The rows hold 10 crystals of space group Pm-3n. Their density and volume per atom are calculated values, obtained with PBE in VASP. The mean atomic masses need no calculation. The formulas fix them.

\begin{tabular}{lrrr}
\hline
crystal & density (g/cm³) & volume per atom (Å³) & mean atomic mass (u) \\
\hline
NaF & 1.7 & 20.95 & 21.0 \\
Si & 3.2 & 14.80 & 28.1 \\
GeCl3 & 3.6 & 20.74 & 44.7 \\
Si3Sn & 4.5 & 18.81 & 50.7 \\
Ti & 4.5 & 17.47 & 47.9 \\
Ge3N & 5.9 & 16.23 & 58.0 \\
Zr3Nb & 7.0 & 21.74 & 91.6 \\
Hg & 10.5 & 31.79 & 200.6 \\
W3O & 16.1 & 14.61 & 141.9 \\
Au & 17.6 & 18.60 & 197.0 \\
\hline
\end{tabular}

Hg has the largest volume per atom in the table, 31.79 Å³. W3O has the smallest volume per atom, 14.61 Å³. Volume per atom and mean atomic mass show no clear relation in this table. Si3Sn and Au have nearly the same volume per atom, 18.81 Å³ and 18.60 Å³. Their mean atomic mass differs clearly, 50.7 u against 197.0 u.